# The transverse speed of sound, density and elastic constant C13 of crystals of three elements

The table lists the transverse speed of sound, density and elastic constant C13 of 7 crystals of three elements. All values were calculated with PET-OMat-S in UPET.

| crystal | transverse speed of sound (km/s) | density (g/cm³) | C13 (GPa) |
|---|---|---|---|
| CuAuSb2 (P-3m1) | 1.4 | 9.479 | 56.7 |
| MgHfAs2 (I-42d) | 1.7 | 5.232 | 47.1 |
| AlCuPt2 (I4/mmm) | 2.3 | 14.164 | 160.7 |
| LaClO (P4/nmm) | 2.4 | 5.307 | 48.7 |
| Hf4CN3 (I4/mmm) | 3.4 | 13.405 | 115.1 |
| Al2CuRu (P4/mmm) | 3.6 | 6.762 | 103.4 |
| NbCoB (P-62m) | 4.1 | 8.142 | 191.8 |

The density ranges from 5.232 g/cm³ for MgHfAs2 to 14.164 g/cm³ for AlCuPt2. Crystals with a higher elastic constant C13 mostly have a higher density as well. Check NbCoB and Hf4CN3 for yourself. NbCoB has the higher elastic constant C13 (191.8 GPa, against 115.1 GPa for Hf4CN3), yet its density (8.142 g/cm³) is lower than that of Hf4CN3 (13.405 g/cm³).